### Results for crystals that contain lutetium: band gap, maximum zone-centre phonon frequency without LO shift, effective electron mass and density

We ran PBEsol calculations in the unnamed plane-wave code for 6 crystals that contain lutetium, and the table shows the resulting band gap, maximum zone-centre phonon frequency without LO shift, effective electron mass and density.

```
crystal    structure  band gap (eV)  max. phonon at Γ, no LO shift (cm⁻¹)  electron mass (mₑ)  density (g/cm³)
Lu2C2O7         C2/m           4.03                                  1090               0.920            7.099
LuScAl2O6      P-3m1           3.83                                   802               0.405            5.699
LuTaSi2O8      I-4m2           3.56                                  1048               1.813            6.924
LuAl2GaO6         Cm           3.14                                   798               0.358            6.049
Lu2CdSiO6        R-3           3.12                                   719               0.383            8.498
LuAgS2      I4_1/amd           0.61                                   297               0.251            7.148
```

The band gap spans from 0.61 eV for LuAgS2 up to 4.03 eV for Lu2C2O7. Looking at band gap and maximum zone-centre phonon frequency without LO shift side by side, most crystals with a larger band gap also show a higher maximum zone-centre phonon frequency without LO shift. One exception is LuScAl2O6. Its band gap is larger than that of LuTaSi2O8 (3.83 eV against 3.56 eV), yet its maximum zone-centre phonon frequency without LO shift is lower (802 cm⁻¹ against 1048 cm⁻¹). Keep in mind that PBEsol tends to give band gaps below the measured values.